**Films with (001) faces: electron affinity, minimum direct gap and ionisation energy**

The table lists the electron affinity, minimum direct gap and ionisation energy of 13 films with (001) faces. All values were calculated with PBE in SIESTA 5.4.2.

| crystal | crystal structure | film | electron affinity (eV) | minimum direct gap (eV) | ionisation energy (eV) |
|---|---|---|---|---|---|
| Ge2Sn3O10(001) | – | 8 Å, Ge at the surface | 6.910 | 0.46 | 7.2 |
| GeSnO4(001) | P2_1/c | 10.3 Å | 6.158 | 0.87 | 7.0 |
| Hf5S2O8(001) | – | 13 Å, S at the surface | 4.159 | 2.57 | 6.7 |
| Al2O3(001) | C2/m | 5.5 Å | 3.671 | 2.96 | 6.6 |
| SnO2(001) | – | 8 Å, Sn at the surface | 6.018 | 0.25 | 6.3 |
| HfTiO4(001) | P2/c | 5.1 Å | 3.081 | 2.81 | 5.9 |
| TiCu4S4(001) | I-42m | 21.4 Å | 4.690 | 1.52 | 5.7 |
| HfSiO4(001) | P2_1/c | 10.0 Å | 2.345 | 3.37 | 5.7 |
| CsCl(001) | rock salt | 10.6 Å | 0.596 | 4.96 | 5.5 |
| TiO2(001) | P4_2/mnm | 7.4 Å | 3.894 | 1.54 | 5.4 |
| ZrHfO4(001) | P2_1 | 15.8 Å | 1.083 | 3.27 | 4.3 |
| SrCuO2(001) | Cmcm | 8.0 Å | 3.163 | 0.54 | 3.7 |
| Mg2ZnO3(001) | Immm | 4.5 Å | 3.186 | 0.39 | 3.6 |

The minimum direct gap of CsCl(001) is the largest in this set, at 4.96 eV. At the other end, SnO2(001) has a minimum direct gap of 0.25 eV. There is an inverse tendency between minimum direct gap and electron affinity. Crystals with a larger minimum direct gap mostly show a smaller electron affinity. Compare Hf5S2O8(001) with SrCuO2(001). The minimum direct gap is 2.57 eV for Hf5S2O8(001) and 0.54 eV for SrCuO2(001). The electron affinity, however, is 4.159 eV for Hf5S2O8(001) and 3.163 eV for SrCuO2(001), so that of Hf5S2O8(001) is larger. TiCu4S4(001) and Mg2ZnO3(001) form another exception. The minimum direct gap of TiCu4S4(001) (1.52 eV) is larger than that of Mg2ZnO3(001) (0.39 eV). The electron affinity of TiCu4S4(001) (4.690 eV) is, however, larger than that of Mg2ZnO3(001) (3.186 eV). The mean minimum direct gap is 0.53 eV for the 3 crystals that contain tin. It is 2.39 eV for all other crystals listed.